**Computed formation energy, volume per atom and density for crystals that contain niobium**

For 16 crystals that contain niobium, we calculated the formation energy, volume per atom and density with MACE-MPA-0, using MACE 0.3.16. The results are collected in the table below. Unlike the calculated values, the mean atomic mass comes from the formula rather than from the calculations.

```
crystal             mean atomic mass (u)  formation energy (eV/atom)  volume per atom (Å³)  density (g/cm³)
NbGe2Sn (P-4m2)                       89                       0.472                27.699             5.35
NbW5 (Cmmm)                          169                      -0.037                16.354            17.13
NbNiSi2Ge2 (F222)                     59                      -0.134                14.578             6.70
NbCo3Ir3Mo (Pm)                      118                      -0.260                13.483            14.51
NbVWSi6 (Fmm2)                        55                      -0.414                13.571             6.75
Ta3NbSe10 (Cm)                       102                      -0.432                28.250             5.98
TaNb2AsP2 (Cm)                        84                      -0.827                16.169             8.62
LiNbNCl (P-6m2)                       37                      -0.842                12.754             4.86
ZrHf2NbSe8 (P-4m2)                    98                      -0.859                23.466             6.92
Ti3Nb2C2N3 (R3m)                      40                      -1.173                10.324             6.36
Hf6NbVN8 (P2/m)                       83                      -1.614                11.270            12.22
NbSbO4 (Cmmm)                         46                      -2.062                14.016             5.50
NaNbO3 (Cmcm)                         33                      -2.574                12.367             4.40
K2TaNbO6 (P4mm)                       45                      -2.707                13.384             5.56
Zr2NbSiO8 (Cmmm)                      36                      -2.992                11.585             5.15
Sc2TaNbO8 (Pnc2)                      41                      -3.208                11.889             5.72
```

At the top end of the density values sits NbW5 with 17.13 g/cm³. At the bottom end is NaNbO3 with 4.40 g/cm³. Broadly, where the density is higher, the mean atomic mass is higher too.

Compare Ti3Nb2C2N3 and NbGe2Sn. Ti3Nb2C2N3 has the higher density, 6.36 g/cm³ against 5.35 g/cm³, yet the mean atomic mass of Ti3Nb2C2N3, at 40 u, is lower than the 89 u of NbGe2Sn. Since density is the mean atomic mass divided by the volume per atom, the more spacious packing of NbGe2Sn (27.699 Å³, against 10.324 Å³ for Ti3Nb2C2N3) explains why it is less dense despite its heavier atoms. Averaged over the 5 crystals that contain oxygen, the density is 5.27 g/cm³. For the remaining crystals it is 8.67 g/cm³.